Crystals of three elements: mean nearest-neighbour distance and density

Below are 14 crystals of three elements. For each, mean nearest-neighbour distance and density were computed with PBEsol in VASP.

| crystal | mean nearest-neighbour distance (Å) | density (g/cm³) |
|---|---|---|
| Mn2ZnAu (P4/mmm) | 2.6305 | 10.86 |
| HfPbO3 (cubic perovskite) | 2.2237 | 10.40 |
| MgRe4O8 (R-3m) | 2.0769 | 10.33 |
| Co2NiB (Pnma) | 2.0127 | 8.60 |
| AlNiCu2 (R3m) | 2.4716 | 7.43 |
| AlCoAg (half-Heusler) | 2.5219 | 6.52 |
| NbV3C4 (Pm-3m) | 2.1110 | 6.48 |
| Ti2TaAl5 (Pmm2) | 2.7360 | 5.43 |
| LiGaGe (P6_3mc) | 2.5907 | 4.89 |
| Ti5VC4 (P-3m1) | 2.0622 | 4.79 |
| Ba2Si3Ge (P-1) | 2.6792 | 4.68 |
| SiGeO4 (P312) | 1.6468 | 2.74 |
| Mg14SnSb (Amm2) | 3.1133 | 2.65 |
| Na2GeS3 (Cmc2_1) | 2.3930 | 2.40 |

The largest mean nearest-neighbour distance belongs to Mg14SnSb (3.1133 Å), and the smallest mean nearest-neighbour distance to SiGeO4 (1.6468 Å). No clear link between mean nearest-neighbour distance and density appears here. Compare Mn2ZnAu (mean nearest-neighbour distance 2.6305 Å, density 10.86 g/cm³) with LiGaGe (mean nearest-neighbour distance 2.5907 Å, density 4.89 g/cm³). The mean nearest-neighbour distance is nearly equal, the density is not.